# Point defects in crystals that contain hafnium: maximum shift of a host atom, gap between filled and empty levels and outward shift of the neighbours

For 14 point defects in crystals that contain hafnium, I give the maximum shift of a host atom, gap between filled and empty levels and outward shift of the neighbours below. These are calculated values, obtained with PBEsol as implemented in VASP.

| crystal | crystal structure | defect | max. shift of a host atom (Å) | gap between filled and empty levels (eV) | mean outward shift of neighbours (Å) |
|---|---|---|---|---|---|
| ZrHf2TiO8 | Pm | Ti-on-Hf antisite (site 2 of 2), cell of 24 atoms | 0.14 | 2.86 | -0.042 |
| ZrHf3O8 | Pmmm | Zr-on-Hf antisite (site 3 of 3), cell of 24 atoms | 0.02 | 3.62 | 0.014 |
| ZrHfTeO3 | – | Hf vacancy, sheet, cell of 23 atoms | 0.27 | 0.00 | 0.214 |
| ZrHfSn2O8 | Pm | Zr-on-Sn antisite (site 1 of 2), cell of 24 atoms | 0.09 | 3.16 | 0.009 |
| Hf3N4 | Fd-3m | N vacancy, cell of 27 atoms | 0.10 | 0.00 | 0.065 |
| Zr3HfO8 | P-42m | Zr vacancy (4-fold site), cell of 23 atoms | 0.28 | 0.15 | 0.057 |
| HfNb2O6 | P4_2/mnm | Hf vacancy, cell of 35 atoms | 0.39 | 0.00 | 0.134 |
| ZrHfO4 | Pc | Hf-on-Zr antisite, cell of 24 atoms | 0.02 | 4.03 | -0.015 |
| Ca6HfO8 | Fm-3m | Ca vacancy, cell of 29 atoms | 0.15 | 0.00 | 0.136 |
| HfGeO4 | Cmmm | Hf-on-Ge antisite, cell of 24 atoms | 0.15 | 2.18 | 0.119 |
| ZrHfTi2O8 | Pm | Ti vacancy (site 1 of 2), cell of 23 atoms | 1.13 | 0.54 | 0.325 |
| HfSeS | – | S-on-Se antisite, sheet, cell of 36 atoms | 0.02 | 1.05 | -0.018 |
| HfTe2 | – | Hf vacancy, sheet, cell of 35 atoms | 0.07 | 0.00 | -0.036 |
| HfSi3O8 | C2/m | Hf-on-Si antisite (site 1 of 2), cell of 24 atoms | 0.43 | 4.20 | 0.172 |

The outward shift of the neighbours does not follow the gap between filled and empty levels in any clear way here. Mean gap between filled and empty levels: 1.89 eV for the 11 crystals that contain oxygen, 0.35 eV for all others.